### Films with (11-20) faces: surface energy, minimum direct gap and ionisation energy

Here, 13 films with (11-20) faces are listed with their surface energy, minimum direct gap and ionisation energy. Each value was computed with PBEsol in VASP 6.6.1.

```
crystal             crystal structure   film  surface energy (J/m²)  minimum direct gap (eV)  ionisation energy (eV)
Mg4GaBi(11-20)                   R-3m  4.7 Å                    0.6                     0.20                     3.7
NaBiS2(11-20)                    R-3m  6.1 Å                    0.7                     0.51                     4.5
GaIn4SbAs4(11-20)                 R3m  6.5 Å                    0.6                     0.54                     4.9
Ge2SnS3(11-20)                   P3m1  7.7 Å                    0.2                     0.97                     4.7
ZnCd2HgO4(11-20)                 P3m1  5.2 Å                    0.6                     1.13                     5.7
AlGaInP3(11-20)                  P3m1  9.9 Å                    0.8                     1.25                     5.4
AlGa2InSb4(11-20)                P3m1  4.4 Å                    0.4                     1.33                     5.2
SnPbTeS(11-20)                    R3m  4.3 Å                    0.2                     1.35                     4.7
HfSiC2(11-20)                    P3m1  8.4 Å                    1.6                     1.36                     3.9
Al3Ga2As3P2(11-20)                R3m  7.9 Å                    0.8                     1.40                     5.3
TaCuO3(11-20)                    R-3c  5.2 Å                    0.9                     2.06                     5.7
AlGa2P2N(11-20)                  P3m1  3.6 Å                    0.5                     2.28                     5.8
CsKBr2(11-20)                   P-3m1  9.4 Å                    0.2                     4.06                     5.8
```

The 3 crystals that contain phosphorus have a mean ionisation energy of 5.5 eV. The other crystals have a mean ionisation energy of 4.9 eV. When the ionisation energy is higher, the minimum direct gap is usually larger too. Comparing GaIn4SbAs4(11-20) and HfSiC2(11-20) shows an exception. The ionisation energy is higher for GaIn4SbAs4(11-20) (4.9 eV) than for HfSiC2(11-20) (3.9 eV). The minimum direct gap, however, is smaller for GaIn4SbAs4(11-20) (0.54 eV) than for HfSiC2(11-20) (1.36 eV).